Table of formation energy, density and mean nearest-neighbour distance for crystals of four elements

For 7 crystals of four elements, the formation energy, density and mean nearest-neighbour distance were calculated with r2SCAN using VASP. The results are given in the table. The column of mean atomic masses follows from the formulas and requires no calculation of the crystals.

| crystal | structure | formation energy (eV/atom) | density (g/cm³) | mean atomic mass (u) | mean nearest-neighbour distance (Å) |
|---|---|---|---|---|---|
| Hf2TiWC4 | C2/m | -0.86 | 11.75 | 79.6 | 2.213 |
| Zr2WMo3N6 | P3m1 | -0.78 | 9.53 | 61.5 | 2.195 |
| ZrHf2Ti2N5 | C2/m | -1.96 | 9.33 | 61.4 | 2.180 |
| Ba2MgWSe6 | Fm-3m | -1.23 | 5.94 | 95.7 | 2.736 |
| Zn3CdHg2S6 | P1 | -0.68 | 5.55 | 75.2 | 2.388 |
| Al4SbP2N | P-4m2 | -0.55 | 3.33 | 38.2 | 2.267 |
| K2Sr8Si3S5 | Fmm2 | -1.17 | 3.13 | 56.9 | 2.863 |

The density ranges from 3.13 g/cm³ for K2Sr8Si3S5 to 11.75 g/cm³ for Hf2TiWC4. The mean nearest-neighbour distance tends to decrease as the density increases: crystals whose density is higher mostly have a smaller mean nearest-neighbour distance. One deviation concerns Hf2TiWC4 and ZrHf2Ti2N5: with 11.75 g/cm³ against 9.33 g/cm³, Hf2TiWC4 has the higher density, yet its mean nearest-neighbour distance, 2.213 Å, is larger than the 2.180 Å of ZrHf2Ti2N5.